# Calculated formation energy, mean nearest-neighbour distance and density of crystals of three elements

We calculate the formation energy, mean nearest-neighbour distance and density of 9 crystals of three elements with PET-OMAD-S+D3(BJ), using UPET 0.3.1, and collect the results in the table below.

```
crystal   structure  formation energy (eV/atom)  mean nearest-neighbour distance (Å)  density (g/cm³)
Al4SeS3        P3m1                       -0.82                               2.3328              2.8
MgGeP2        I-42d                       -0.26                               2.3603              3.1
Al2SeS        P-3m1                       -0.74                               2.3672              3.1
TiSi2C3      P6_3mc                       -0.14                               1.8991              3.5
Sr4SeS3       Pm-3m                       -2.31                               2.9760              4.1
Al2SbAs       F-43m                       -0.16                               2.5024              4.1
Mg5TeSe4       I4/m                       -1.19                               2.6503              4.6
Bi4SeS5          Pm                       -0.49                               2.7533              7.3
IrSbTe       Pca2_1                       -0.42                               2.6183             11.5
```

Sr4SeS3 has the largest mean nearest-neighbour distance in the table, 2.9760 Å, and TiSi2C3 has the smallest, 1.8991 Å. Sort the table by mean nearest-neighbour distance, and the density mostly increases along with it. Sr4SeS3 and IrSbTe go against the tendency. The mean nearest-neighbour distance of Sr4SeS3 is larger (2.9760 Å, compared with 2.6183 Å), and still its density is lower: 4.1 g/cm³ compared with 11.5 g/cm³.